## Table of mean nearest-neighbour distance, bulk modulus and transverse speed of sound for crystals that contain indium

The table lists the mean nearest-neighbour distance, bulk modulus and transverse speed of sound of 10 crystals that contain indium, calculated with PET-OMat-S in UPET.

| crystal | mean nearest-neighbour distance (Å) | bulk modulus (GPa) | transverse speed of sound (km/s) |
|---|---|---|---|
| AlIn3Ag4Se8 (C2) | 2.5799 | 45.48 | 1.65 |
| ScAlGa4In2As8 (Pm) | 2.5197 | 54.58 | 2.31 |
| AlInTlAs3 (Cm) | 2.5591 | 49.55 | 2.16 |
| In2Pd2Bi (P3m1) | 2.8035 | 76.47 | 1.41 |
| In3SbP2 (I-4m2) | 2.6481 | 48.38 | 2.20 |
| GaIn3Sb4 (R3m) | 2.8053 | 38.36 | 1.84 |
| In3Ag5 (Amm2) | 2.9585 | 63.12 | 1.42 |
| ZrInFeCo (F-43m) | 2.7122 | 142.43 | 3.11 |
| YSc3In4N8 (P3m1) | 2.1523 | 120.15 | 2.83 |
| Sc2InN3 (Immm) | 2.2489 | 179.41 | 4.50 |

The largest mean nearest-neighbour distance belongs to In3Ag5 at 2.9585 Å, the smallest mean nearest-neighbour distance to YSc3In4N8 at 2.1523 Å. On the whole, the mean nearest-neighbour distance is smaller where the transverse speed of sound is higher. ZrInFeCo and AlInTlAs3 are an exception. With 3.11 km/s against 2.16 km/s, ZrInFeCo has the higher transverse speed of sound, yet its mean nearest-neighbour distance of 2.7122 Å is larger than the 2.5591 Å of AlInTlAs3.